The table contains 13 crystals of the Cu3Au type together with their mean nearest-neighbour distance and bulk modulus, which were calculated with PBEsol in VASP.

| crystal | mean nearest-neighbour distance (Å) | bulk modulus (GPa) |
|---|---|---|
| SrLi3 | 3.515 | 13 |
| SnPb3 | 3.456 | 50 |
| NaBi3 | 3.454 | 46 |
| CaTl3 | 3.370 | 39 |
| Sc3In | 3.155 | 66 |
| ScIn3 | 3.151 | 65 |
| Mg3Cd | 3.114 | 43 |
| MgGa3 | 2.930 | 57 |
| PdIr3 | 2.716 | 339 |
| Ru3Mo | 2.693 | 328 |
| MnCu3 | 2.571 | 146 |
| ZnNi3 | 2.491 | 197 |
| Co3Ge | 2.486 | 148 |

- When the crystals were compared, those with a higher bulk modulus mostly had a smaller mean nearest-neighbour distance.
- The trend was broken by PdIr3 and Co3Ge: although the bulk modulus of PdIr3 (339 GPa) was higher than that of Co3Ge (148 GPa), its mean nearest-neighbour distance (2.716 Å) was larger than that of Co3Ge (2.486 Å).
- SnPb3 and CaTl3 likewise went against the tendency. In our results SnPb3 showed the higher bulk modulus (50 GPa versus 39 GPa) together with a larger mean nearest-neighbour distance (3.456 Å versus 3.370 Å).
- The highest bulk modulus in the table was found for PdIr3, at 339 GPa, while the lowest bulk modulus was that of SrLi3, at 13 GPa.